**Crystals that contain sulfur and their density and band gap**

Below, the table shows the density and band gap of 17 crystals that contain sulfur, as we calculate them with LDA in GPAW.

| crystal | density (g/cm³) | band gap (eV) |
|---|---|---|
| SnSeS (P2/m) | 5.503 | 0.595 |
| CuSiBiS (R3m) | 6.311 | 0.000 |
| MgCdSnS3 (P3m1) | 4.926 | 0.392 |
| MgMn2S4 (spinel) | 3.761 | 0.000 |
| GaAgSeS (I2_12_12_1) | 5.457 | 0.541 |
| CoBiS3 (P4mm) | 6.413 | 0.000 |
| Sr4Te3S (Pm-3m) | 4.849 | 1.584 |
| MgS (NiAs type) | 2.760 | 3.261 |
| NbSeS (P-3m1) | 5.802 | 0.000 |
| PdS (P4_2/mmc) | 6.421 | 0.000 |
| Zn4CdSe2S3 (R3m) | 5.045 | 1.247 |
| PdPtS2 (I4_122) | 8.484 | 0.000 |
| Al2CS (R3m) | 2.711 | 0.756 |
| GaInS2 (R3m) | 4.571 | 0.895 |
| NiS (P4_2/mmc) | 5.089 | 0.000 |
| ZnHgTeS (Pmm2) | 6.956 | 0.000 |
| Mg8Te2Se3S3 (P3m1) | 3.192 | 1.324 |

PdPtS2 has the highest density in the table (8.484 g/cm³), and Al2CS has the lowest density (2.711 g/cm³). Most crystals follow one pattern here: the higher the density, the smaller the band gap. SnSeS does not follow this trend. Its density is higher than that of MgMn2S4 (5.503 g/cm³ against 3.761 g/cm³), but its band gap is larger (0.595 eV against 0.000 eV). The mean density is 3.660 g/cm³ for the 4 crystals that contain magnesium, compared with 5.662 g/cm³ for the rest of the table. With a density of 2.760 g/cm³ for MgS and 2.711 g/cm³ for Al2CS, the two crystals are almost equal in this respect, yet the band gap is 3.261 eV for MgS and 0.756 eV for Al2CS.